**A comparison of surface energy, density of states near the Fermi level and mean nearest-neighbour distance across films with (11-20) faces**

This table summarises the surface energy, density of states near the Fermi level and mean nearest-neighbour distance of 17 films with (11-20) faces. The values are not measured but were calculated with r2SCAN in the unnamed code.

\begin{tabular}{lrrrrr}
\hline
crystal & crystal structure & film & surface energy (J/m²) & DOS within 0.2 eV of the Fermi level (states/eV per atom) & mean nearest-neighbour distance (Å) \\
\hline
NbSi2(11-20) & P6\_422 & 4.0 Å & 2.10 & 0.55 & 2.519 \\
TiSe(11-20) & NiAs type & 8.4 Å & 1.00 & 0.77 & 2.503 \\
MoP(11-20) & NiAs type & 12.9 Å & 1.78 & 0.54 & 2.391 \\
Nb4C3(11-20) & R-3m & 4.7 Å & 3.18 & 0.66 & 2.066 \\
Re3N(11-20) & P-6m2 & 7.0 Å & 3.92 & 0.68 & 2.174 \\
LaY(11-20) & R3m & 7.4 Å & 0.93 & 1.50 & 3.493 \\
HfB2(11-20) & P6/mmm & 6.3 Å & 3.71 & 0.34 & 1.995 \\
ThPb(11-20) & R-3m & 7.0 Å & 0.95 & 0.94 & 3.309 \\
YTaC2(11-20) & R-3m & 9.7 Å & 2.43 & 0.16 & 2.170 \\
La3ScGe3(11-20) & P-6m2 & 7.0 Å & 1.11 & 0.69 & 2.844 \\
WN(11-20) & WC type & 8.5 Å & 1.85 & 0.46 & 2.128 \\
Ta2AlC(11-20) & P6\_3/mmc & 7.7 Å & 2.99 & 0.59 & 2.285 \\
WMoN2(11-20) & P3m1 & 4.4 Å & 1.41 & 0.41 & 1.963 \\
TaMoCN(11-20) & P3m1 & 5.9 Å & 2.57 & 0.36 & 2.066 \\
HfMoCN(11-20) & P3m1 & 8.9 Å & 2.78 & 0.54 & 2.113 \\
Ti2CS(11-20) & P6\_3/mmc & 6.3 Å & 2.36 & 0.47 & 2.150 \\
MoC(11-20) & WC type & 4.4 Å & 3.59 & 0.58 & 2.069 \\
\hline
\end{tabular}

The density of states near the Fermi level and the mean nearest-neighbour distance rise together in most cases, though not in every pair of crystals. One departure concerns Nb4C3(11-20) and YTaC2(11-20). With a density of states near the Fermi level of 0.66 states/eV per atom, Nb4C3(11-20) exceeds YTaC2(11-20) (0.16 states/eV per atom), while its mean nearest-neighbour distance, at 2.066 Å, is smaller than that of YTaC2(11-20), at 2.170 Å. Re3N(11-20) and La3ScGe3(11-20) have nearly the same density of states near the Fermi level, 0.68 states/eV per atom and 0.69 states/eV per atom, yet clearly different values of mean nearest-neighbour distance, 2.174 Å and 2.844 Å.